Below are PBEsol values of band gap and formation energy for 10 crystals of space group R-3 that contain oxygen, obtained with SIESTA.

\begin{tabular}{lrr}
\hline
crystal & band gap (eV) & formation energy (eV/atom) \\
\hline
Li8WO6 & 0.00 & -1.9014 \\
SiSn3O8 & 0.86 & -1.8018 \\
SnSiO3 & 1.72 & -2.1797 \\
MnCdC2O6 & 1.92 & -1.4519 \\
ScAlBi2O6 & 2.35 & -2.4289 \\
ScGaBi2O6 & 2.39 & -2.1200 \\
ScInBi2O6 & 2.55 & -2.0200 \\
AlGaO3 & 3.99 & -2.6191 \\
CaLa2SiO6 & 4.21 & -3.3377 \\
NaTaO3 & 4.68 & -2.8663 \\
\hline
\end{tabular}

A larger band gap tends to go with a lower formation energy. Counter to this, the formation energy of MnCdC2O6 (-1.4519 eV/atom) is higher than that of Li8WO6 (-1.9014 eV/atom), although MnCdC2O6 has the larger band gap (1.92 eV against 0.00 eV).